# A survey of electronic permittivity, bulk modulus, mean nearest-neighbour distance and static permittivity in crystals that contain germanium

What follows is a table of 7 crystals that contain germanium, each given with its electronic permittivity, bulk modulus, mean nearest-neighbour distance and static permittivity. None of these figures was measured: they come from calculations with PBE, carried out in the unnamed code.

| crystal | structure | electronic relative permittivity | bulk modulus (GPa) | mean nearest-neighbour distance (Å) | static relative permittivity |
|---|---|---|---|---|---|
| Ge2Se3S | C2 | 6.764 | 15.84 | 2.3310 | 9.9 |
| Li2CdGeSe4 | I-42m | 6.328 | 33.46 | 2.4720 | 9.5 |
| Si2GeSn3C6 | Cm | 8.761 | 151.94 | 1.9751 | 12.6 |
| Zn4Si3GeN8 | P1 | 5.177 | 165.12 | 1.8258 | 10.0 |
| SiGe4SnN8 | P1 | 6.012 | 175.34 | 1.8296 | 13.1 |
| Si3Ge3N8 | P-6 | 4.727 | 199.71 | 1.7760 | 9.2 |
| SiGe4SnN8 | R3m | 7.036 | 210.71 | 1.9186 | 17.7 |

The bulk modulus ranges from 15.84 GPa for Ge2Se3S to 210.71 GPa for SiGe4SnN8 (R3m). A higher bulk modulus usually goes along with a smaller mean nearest-neighbour distance, although the pattern is not strict. The trend fails for SiGe4SnN8 (R3m) against Zn4Si3GeN8: SiGe4SnN8 (R3m) leads in bulk modulus (210.71 GPa against 165.12 GPa), but its mean nearest-neighbour distance is larger (1.9186 Å against 1.8258 Å).